Using the unnamed code with r2SCAN, we computed volume per atom and effective hole mass for 6 crystals of space group I4/mcm. The values follow.

```json
[
  {"crystal": "InTlS2", "volume per atom (Å³)": 26.142, "hole mass (mₑ)": 0.62},
  {"crystal": "SrZrO3", "volume per atom (Å³)": 13.918, "hole mass (mₑ)": 2.29},
  {"crystal": "LaScO3", "volume per atom (Å³)": 13.187, "hole mass (mₑ)": 0.81},
  {"crystal": "SrTaNO2", "volume per atom (Å³)": 12.945, "hole mass (mₑ)": 0.37},
  {"crystal": "SrB2C2", "volume per atom (Å³)": 11.853, "hole mass (mₑ)": 0.51},
  {"crystal": "GaBiO3", "volume per atom (Å³)": 11.511, "hole mass (mₑ)": 1.54}
]
```

Sorting by the volume per atom gives no clear trend in the effective hole mass. The volume per atom spans from 11.511 Å³ for GaBiO3 to 26.142 Å³ for InTlS2.